# Lattice parameter c and mean nearest-neighbour distance of crystals of space group Cmmm that contain nitrogen

Each row gives the lattice parameter c and mean nearest-neighbour distance of one of 16 crystals of space group Cmmm that contain nitrogen, as calculated with PET-MAD-S 1.6 in UPET.

| crystal | c (Å) | mean nearest-neighbour distance (Å) |
|---|---|---|
| Zr3HfN4 | 3.24 | 2.276 |
| Sc5InN6 | 4.51 | 2.232 |
| Zr2TiNbN4 | 3.16 | 2.210 |
| ZrTi2NbN4 | 3.11 | 2.188 |
| ZrHf2TiN4 | 3.17 | 2.216 |
| AlIn3N4 | 3.20 | 2.194 |
| YAl3N4 | 3.04 | 2.084 |
| Hf4CN3 | 3.22 | 2.266 |
| Ti4CN3 | 3.01 | 2.120 |
| ZrTiN2 | 3.13 | 2.169 |
| ZrNb5N6 | 4.43 | 2.186 |
| Ga3AlN4 | 2.95 | 2.069 |
| Nb2Al2CN3 | 3.02 | 2.131 |
| TaNb3N4 | 3.14 | 2.191 |
| Y3AlN4 | 3.33 | 2.309 |
| Hf3Nb2WN6 | 4.46 | 2.187 |

Lattice parameter c ranges from 2.95 Å for Ga3AlN4 to 4.51 Å for Sc5InN6. Where the mean nearest-neighbour distance is larger, the lattice parameter c is mostly larger too. Zr2TiNbN4 goes against this: its mean nearest-neighbour distance is larger than that of ZrNb5N6 (2.210 Å against 2.186 Å), yet its lattice parameter c is smaller (3.16 Å against 4.43 Å). ZrTi2NbN4 (mean nearest-neighbour distance 2.188 Å) and ZrNb5N6 (mean nearest-neighbour distance 2.186 Å) are close in mean nearest-neighbour distance but differ clearly in lattice parameter c, 3.11 Å against 4.43 Å. These results say nothing about whether all the crystals can be made, and some are purely hypothetical.